## Density of states near the Fermi level, formation energy and volume per atom of crystals that contain germanium

In this exercise we look at 11 crystals that contain germanium. Their density of states near the Fermi level, formation energy and volume per atom were calculated with PBEsol, using VASP 6.6.1, and are listed in the table.

| crystal | DOS within 0.2 eV of the Fermi level (states/eV per atom) | formation energy (eV/atom) | volume per atom (Å³) |
|---|---|---|---|
| SiGeSn2 (Pmm2) | 0.1 | 0.109 | 27.597 |
| AgGeB (P6_3/mmc) | 0.2 | 0.543 | 14.726 |
| Ge4SnC (P3m1) | 0.2 | 0.525 | 20.910 |
| ZrNiSiGe (Pmn2_1) | 0.3 | −0.598 | 14.856 |
| Ni2PdIrSi2Ge2 (Pm) | 0.3 | −0.509 | 13.808 |
| Hf2Si3Ge (C2) | 0.3 | −0.587 | 16.100 |
| TiGe2 (Fddd) | 0.4 | −0.519 | 15.604 |
| PdIr2RuGe4 (Pm) | 0.4 | −0.370 | 15.218 |
| Co3RuSi3Ge (R3) | 0.6 | −0.580 | 11.554 |
| Mn3Fe3GeSn (P-6m2) | 0.8 | 0.008 | 12.311 |
| Fe6NiGe (P4/mmm) | 0.9 | −0.037 | 11.222 |

Looking at the density of states near the Fermi level column, the highest value belongs to Fe6NiGe (0.9 states/eV per atom) and the lowest to SiGeSn2 (0.1 states/eV per atom). On the whole, the density of states near the Fermi level is lower where the volume per atom is larger. Against this tendency, TiGe2 has a larger volume per atom than AgGeB (15.604 Å³ against 14.726 Å³) and still a higher density of states near the Fermi level (0.4 states/eV per atom against 0.2 states/eV per atom).